# Effective hole mass and effective electron mass of crystals that contain magnesium

For 13 crystals that contain magnesium, LDA calculations in GPAW 26.7.0 yield the effective hole mass and effective electron mass shown in the table. These calculations use structures previously relaxed with PBEsol. The mean atomic mass does not come from the calculations. It follows directly from the formula. Some of these crystals exist only on paper, and calculations of this kind do not show whether all of them can be made.

| crystal | structure | mean atomic mass (u) | hole mass (mₑ) | electron mass (mₑ) |
|---|---|---|---|---|
| BaMg2Bi2 | P-3m1 | 121 | 0.111 | 0.05 |
| Mg4CI4 | I4/mmm | 69 | 0.515 | 0.09 |
| MgZnSe2 | P3m1 | 62 | 0.312 | 0.12 |
| MgZnSe2 | Cm | 62 | 0.348 | 0.13 |
| MgZnSeS | P3m1 | 50 | 0.384 | 0.17 |
| Mg2SiGeN4 | Pc | 26 | 1.581 | 0.30 |
| Mg2GeO4 | spinel | 26 | 0.898 | 0.33 |
| Mg3P2 | P-3m1 | 27 | 0.290 | 0.33 |
| MgAl2O4 | spinel | 20 | 2.628 | 0.38 |
| Mg4SiSnO8 | P3m1 | 27 | 3.274 | 0.42 |
| SrMgF4 | P4/mmm | 31 | 2.025 | 0.51 |
| MgMoN2 | P6_3/mmc | 37 | 0.411 | 0.60 |
| SrCaMg2O8 | P-1 | 25 | 1.373 | 1.71 |

At 1.71 mₑ, the effective electron mass of SrCaMg2O8 is the largest in the set. BaMg2Bi2 has the smallest, 0.05 mₑ. Crystals with a higher mean atomic mass mostly have a smaller effective electron mass. MgMoN2 and Mg2SiGeN4 go the other way. MgMoN2 has the higher mean atomic mass, 37 u against 26 u, and still its effective electron mass is larger, 0.60 mₑ against 0.30 mₑ.